PBE calculations in VASP gave the density and volume per atom listed here for 9 crystals that contain hydrogen. The mean atomic mass is not a calculated result but follows from the formula.

| crystal | structure | density (g/cm³) | mean atomic mass (u) | volume per atom (Å³) |
|---|---|---|---|---|
| Bi3H2 | P4/mmm | 7.12 | 125.79 | 29.34 |
| BiH2 | Pnnm | 7.44 | 70.33 | 15.70 |
| LaH | CsCl type | 6.70 | 69.96 | 17.33 |
| Zr2H3 | P4/mmm | 4.14 | 37.09 | 14.89 |
| CsCaH3 | cubic perovskite | 2.96 | 35.20 | 19.74 |
| K3H | P6_3/mmc | 1.01 | 29.58 | 48.40 |
| AlInH4 | F-43m | 2.24 | 24.31 | 18.00 |
| MgZrH4 | R3m | 3.46 | 19.93 | 9.56 |
| NaCuH4 | P4/mmm | 2.98 | 15.09 | 8.40 |

Density and mean atomic mass mostly rise together: a higher density usually means a higher mean atomic mass. One exception is NaCuH4 compared with K3H: a higher density (2.98 g/cm³ against 1.01 g/cm³), but a lower mean atomic mass (15.09 u against 29.58 u). Although the atoms of K3H are heavier, its volume per atom of 48.40 Å³ against 8.40 Å³ for NaCuH4 more than makes up for it, so K3H is the less dense of the two. The highest density belongs to BiH2 at 7.44 g/cm³, the lowest density to K3H at 1.01 g/cm³.